### Results for crystals of space group R-3 that contain oxygen: band gap on the k-point mesh and maximum atomic spin moment

Below are 8 crystals of space group R-3 that contain oxygen. Their band gap on the k-point mesh and maximum atomic spin moment come from calculations with r2SCAN, run in VASP 6.6.1. The crystal structures were relaxed beforehand with PBE+U, a different method from the one used for these values. Gaps under 0.1 eV are given as zero. The mean atomic mass is not a calculated result. It follows directly from the formula of each crystal.

```
crystal      gap on the k-point mesh (eV)  mean atomic mass (u)  max. spin moment of an atom (μB)
MgCrB2O6                             0.00                    19                               2.2
Li8MnO6                              2.52                    14                               2.9
BaV2Cd2O8                            3.37                    46                               0.0
BaMn2As2O8                           2.16                    40                               4.5
BaV4Pb3O12                           0.00                    58                               1.0
LiTi2Cr6O13                          0.00                    28                               3.0
CaMnB2O6                             2.21                    21                               2.9
BaV4Cu3O12                           0.00                    36                               1.1
```

The mean atomic mass and the band gap on the k-point mesh show no clear relation in this table. Averaged over the 3 crystals that contain manganese, the band gap on the k-point mesh is 2.30 eV. Averaged over all other crystals, it is 0.67 eV.